The table that follows gathers 9 crystals of space group C2/m together with their band gap and electronic permittivity. The values are not measured but calculated, with PBEsol as implemented in VASP 6.6.1. The mean atomic mass in the table is not a result of the calculations. It follows directly from the chemical formula.

\begin{tabular}{lrrr}
\hline
crystal & band gap (eV) & electronic relative permittivity & mean atomic mass (u) \\
\hline
Li2CO3 & 4.41 & 2.69 & 12.3 \\
KLaC2O6 & 4.28 & 2.83 & 29.8 \\
Ba2LaTaO6 & 3.58 & 4.74 & 69.1 \\
LaAlO3 & 2.99 & 3.76 & 42.8 \\
Zr2HfTiO8 & 2.48 & 5.67 & 44.7 \\
Ba2TaBiO6 & 2.38 & 5.70 & 76.1 \\
Sr2PtSeO6 & 2.00 & 4.09 & 54.5 \\
Sr2PtTeO6 & 1.93 & 3.91 & 59.4 \\
Sr2PtSO6 & 1.86 & 3.91 & 49.8 \\
\hline
\end{tabular}

Looking down the table, I see that the crystals with a higher electronic permittivity mostly show a higher mean atomic mass too. I note an exception in Zr2HfTiO8 and Sr2PtTeO6. Although Zr2HfTiO8 has a higher electronic permittivity (5.67) than Sr2PtTeO6 (3.91), its mean atomic mass of 44.7 u is lower than the 59.4 u found for Sr2PtTeO6. Along Sr2PtSO6 3.91, Sr2PtSeO6 4.09, Sr2PtTeO6 3.91, with one element replaced by the next one down its group each time, the electronic permittivity does not move in one direction only.